# Table of mean nearest-neighbour distance, band gap and density for crystals that contain indium

Using GPAW 26.7.0 and RPBE+D3, we calculated the mean nearest-neighbour distance, band gap and density for 14 crystals that contain indium, and the table shows the results. As a rule, the band gaps from RPBE+D3 are smaller than measured values.

\begin{tabular}{lrrrr}
\hline
crystal & structure & mean nearest-neighbour distance (Å) & band gap (eV) & density (g/cm³) \\
\hline
InP & wurtzite & 2.5672 & 0.70 & 4.6 \\
GaInP2 & R3m & 2.4361 & 0.69 & 4.3 \\
GaInTe2 & P6\_3mc & 2.7054 & 0.18 & 5.4 \\
AlInO3 & R3c & 1.9544 & 2.40 & 6.0 \\
Al2GaInO6 & R3 & 1.9309 & 2.95 & 5.5 \\
AlGa2InAs2N2 & P3m1 & 2.1705 & 0.00 & 5.2 \\
AlGaInP3 & Cm & 2.4053 & 1.65 & 3.8 \\
InSb & wurtzite & 2.8464 & 0.00 & 5.5 \\
GaInSb2 & P3m1 & 2.7285 & 0.00 & 5.5 \\
InSb & zinc blende & 2.8490 & 0.00 & 5.5 \\
In2Au & antifluorite & 2.8839 & 0.00 & 9.6 \\
AlInO3 & R32 & 1.9924 & 2.44 & 5.8 \\
NaSrIn3P4 & P-43m & 2.6744 & 0.42 & 3.8 \\
GaInSe2 & P6\_3mc & 2.5861 & 0.39 & 5.1 \\
\hline
\end{tabular}

Knowing the band gap of a crystal here tells you little about its density.